Calculated values of mean nearest-neighbour distance, formation energy, density of states near the Fermi level and Fermi velocity for 9 crystals of space group P-3m1 follow. All runs used revPBE in SIESTA 5.4.2.

```
crystal  mean nearest-neighbour distance (Å)  formation energy (eV/atom)  DOS within 0.2 eV of the Fermi level (states/eV per atom)  mean Fermi velocity (×10⁵ m/s)
VMoN2                                   2.11                      −0.814                                                      0.500                           4.688
VMoC2                                   2.15                      −0.130                                                      0.772                           2.932
RuMoN2                                  2.17                       0.067                                                      0.899                           3.515
CrMoN2                                  2.08                      −0.481                                                      0.693                           4.309
TaVC2                                   2.19                      −0.265                                                      0.583                           3.299
TiMoN2                                  2.16                      −1.034                                                      0.307                           3.553
VWC2                                    2.16                      −0.117                                                      0.664                           3.261
CoCu2                                   2.54                       0.105                                                      0.770                           4.075
AlMoN2                                  2.08                      −0.715                                                      0.298                           6.257
```

The highest formation energy belongs to CoCu2, the lowest to TiMoN2. Formation energy and density of states near the Fermi level mostly rise together here. Compare TaVC2 and CrMoN2: the formation energy is −0.265 eV/atom against −0.481 eV/atom, the density of states near the Fermi level 0.583 states/eV per atom against 0.693 states/eV per atom, so TaVC2 combines a higher formation energy with a density of states near the Fermi level that is lower. Mean formation energy: −0.595 eV/atom for the 5 crystals that contain nitrogen, −0.102 eV/atom for the rest.